**Calculated band gaps of crystals of four elements**

The following values are calculated, not measured: band gaps for 10 crystals of four elements, obtained with AM05 in VASP 6.6.1. The crystal structures had been relaxed with PBEsol before these calculations. The mean atomic mass requires no calculation beyond the formula itself.

```
crystal             mean atomic mass (u)  band gap (eV)
Sc2Al2GaN5 (Imm2)                     28            2.5
Mg2Ge2N3Cl3 (R3)                      34            1.9
AlGa2InO6 (R3)                        38            2.7
Sr2ScNbO6 (I4/m)                      41            3.1
AlGaIn2O6 (Cm)                        42            1.8
SrYCoO4 (Cmcm)                        43            0.0
HfCd2SnO6 (R3)                        62            2.0
CaMgTe2Se8 (I-4)                      79            0.0
Ga2InBi3N6 (P3m1)                     80            0.0
KLaZr2Se6 (P4/mmm)                    83            0.0
```

Averaged over the 3 crystals that contain aluminium, the band gap is 2.3 eV. For the rest of the table the mean is 1.0 eV. There is a general tendency for the mean atomic mass to be lower in crystals whose band gap is larger, with some departures. Compare Sr2ScNbO6 with Sc2Al2GaN5. The band gap is 3.1 eV for Sr2ScNbO6 and 2.5 eV for Sc2Al2GaN5, so it is larger for Sr2ScNbO6, yet the mean atomic mass of Sr2ScNbO6, 41 u, is higher than the 28 u of Sc2Al2GaN5. A comparison of HfCd2SnO6 with AlGaIn2O6 also runs against the trend. With 2.0 eV against 1.8 eV, HfCd2SnO6 has the larger band gap, but its mean atomic mass of 62 u is higher than that of AlGaIn2O6, which is 42 u.

Some of the crystals considered exist only on paper, and calculations of this type do not indicate which of them can be made.